We calculated the lattice parameter b, band gap and lattice parameter c of 9 crystals of space group Cmm2 that contain oxygen. The method was LDA, and the program was SIESTA. The results are in the table.

| crystal | b (Å) | band gap (eV) | c (Å) |
|---|---|---|---|
| WSiGe2O8 | 6.2370 | 0.00 | 6.010 |
| SiGe2SnO8 | 6.3135 | 1.51 | 5.889 |
| HfSiGe2O8 | 6.3462 | 2.11 | 5.878 |
| ZrSiGe2O8 | 6.3751 | 2.02 | 5.905 |
| Ir2RuWO8 | 6.4007 | 0.00 | 6.217 |
| TiIr2WO8 | 6.6523 | 0.39 | 5.772 |
| Hf2NbVO8 | 6.6544 | 0.00 | 6.174 |
| Hf2NbFeO8 | 6.6813 | 0.35 | 6.197 |
| Hf2TiNbO8 | 6.6915 | 0.00 | 6.186 |

A larger lattice parameter c generally went with a smaller band gap. This was a tendency, not a strict rule. An exception appeared with Hf2NbFeO8. Its lattice parameter c of 6.197 Å exceeded the 6.010 Å of WSiGe2O8. Its band gap of 0.35 eV was nonetheless larger than that of WSiGe2O8, which was 0.00 eV. The largest lattice parameter c belonged to Ir2RuWO8. It came to 6.217 Å. The smallest belonged to TiIr2WO8, at 5.772 Å.